# Memo on band gaps of crystals of space group Pmmn

The table below lists the band gaps of 9 crystals of space group Pmmn, which I calculated with PBEsol in the unnamed plane-wave code. Mean atomic masses are taken from the formulas, not from the calculations.

| crystal | band gap (eV) | mean atomic mass (u) |
|---|---|---|
| NiSi | 0.0 | 43 |
| ZrNBr | 1.7 | 62 |
| AlCu3 | 0.0 | 54 |
| AlOCl | 5.7 | 26 |
| Cu3Sn | 0.0 | 77 |
| TiNCl | 0.5 | 32 |
| V2O5 | 1.8 | 26 |
| Cu3Ge | 0.0 | 66 |
| CrOBr | 0.4 | 49 |

Mean atomic mass and band gap broadly move in opposite directions. Most crystals with a higher mean atomic mass have a smaller band gap. I find that ZrNBr and NiSi break the tendency. ZrNBr has the higher mean atomic mass (62 u to 43 u), while its band gap, 1.7 eV, is larger than that of NiSi, 0.0 eV.

Measured band gaps are usually larger than those calculated with PBEsol.